## Log entry, gallium-doped crystals: maximum gap near the Fermi level, distance to the site's neighbours and change in volume per atom

For this entry we calculated the maximum gap near the Fermi level, distance to the site's neighbours and change in volume per atom of 18 gallium-doped crystals, using r2SCAN+D4 as implemented in the unnamed plane-wave code.

\begin{tabular}{lrrrrr}
\hline
crystal & crystal structure & defect & max. gap near the Fermi level (eV) & mean distance to neighbours (Å) & change in volume (\%) \\
\hline
BaIn2O4 & P2\_1/m & Ga-doped, cell of 28 atoms & 2.807 & 2.072 & -2.02 \\
CdHgS2 & R3m & Ga-doped, cell of 28 atoms & 0.620 & 2.306 & -0.77 \\
ZnCN2 & I-42d & Ga-doped, cell of 48 atoms & 2.151 & 2.069 & -0.68 \\
CuBC4N4 & P-43m & Ga-doped, cell of 40 atoms & 2.471 & 1.863 & -0.62 \\
CdCuAgSiTe4 & I-4 & Ga-doped, cell of 40 atoms & 0.322 & 2.762 & -0.15 \\
AlInP2 & P-4m2 & Ga-doped, cell of 32 atoms & 1.898 & 2.382 & -0.05 \\
ZnCdSi2P4 & I-4 & Ga-doped, cell of 40 atoms & 1.654 & 2.393 & -0.03 \\
InCuSiSe4 & I-4 & Ga-doped, cell of 35 atoms & 1.487 & 2.408 & 0.11 \\
ZnAg2SiTe4 & I-4 & Ga-doped, cell of 40 atoms & 1.075 & 2.617 & 0.12 \\
SiC & C2/m & Ga-doped, cell of 72 atoms & 0.255 & 2.037 & 0.24 \\
AlN & wurtzite & Ga-doped, cell of 72 atoms & 4.856 & 1.936 & 0.26 \\
MgSiP2 & I-42d & Ga-doped, cell of 64 atoms & 1.536 & 2.341 & 0.41 \\
Zn3AlInO6 & R3m & Ga-doped, cell of 44 atoms & 1.824 & 1.883 & 0.58 \\
MgZn6Te7 & R3m & Ga-doped, cell of 42 atoms & 1.378 & 2.765 & 1.00 \\
Zn7TeSe2S4 & R3m & Ga-doped, cell of 42 atoms & 0.478 & 2.546 & 1.03 \\
CuPN2 & I-42d & Ga-doped, cell of 32 atoms & 2.235 & 1.885 & 2.38 \\
AlAg2BS4 & I-4 & Ga-doped, cell of 40 atoms & 2.508 & 2.254 & 2.67 \\
MgZnH4O4 & C2/m & Ga-doped, cell of 40 atoms & 2.882 & 2.024 & 4.80 \\
\hline
\end{tabular}

The largest change in volume per atom belongs to Ga-doped MgZnH4O4, with 4.80 %, and the smallest change in volume per atom to Ga-doped BaIn2O4, with -2.02 %. As far as this table goes, the maximum gap near the Fermi level and the change in volume per atom are not related in any obvious way. Ga-doped CuBC4N4 and Ga-doped AlAg2BS4 have nearly the same maximum gap near the Fermi level, 2.471 eV and 2.508 eV, but clearly different values of the change in volume per atom, -0.62 % and 2.67 %. If we take only the 3 crystals that contain magnesium, the change in volume per atom averages 2.07 %. Over the remaining crystals it averages 0.20 %.